Using the unnamed code at the r2SCAN+rVV10 level, I obtained the formation energy, lattice parameter a and band gap of 10 crystals of space group P-6m2 that contain oxygen, as listed below.

| crystal | formation energy (eV/atom) | a (Å) | band gap (eV) |
|---|---|---|---|
| CdSnO2 | -1.1697 | 3.6572 | 0.0 |
| In2CdGeO6 | -1.5417 | 3.4788 | 0.0 |
| In2CdSnO6 | -1.5485 | 3.5530 | 0.0 |
| In2CdSiO6 | -1.7659 | 3.4538 | 0.0 |
| HfIn2CdO6 | -2.0497 | 3.5321 | 0.0 |
| WMoO4 | -2.0829 | 2.8068 | 0.5 |
| W3MoO8 | -2.0884 | 2.8087 | 0.4 |
| ScAlGa2O6 | -2.6790 | 3.1955 | 3.3 |
| ScAlIn2O6 | -2.6983 | 3.3554 | 2.9 |
| Y2ScAlO6 | -3.7388 | 3.5172 | 3.6 |

In most cases, the crystal with the higher formation energy has the smaller band gap. I note an exception in WMoO4 and W3MoO8: WMoO4 has the higher formation energy (-2.0829 eV/atom, against -2.0884 eV/atom for W3MoO8), while its band gap of 0.5 eV is larger than the 0.4 eV of W3MoO8. Of the crystals in the table, 3 contain scandium. Their mean band gap is 3.3 eV, against 0.1 eV for the remaining ones.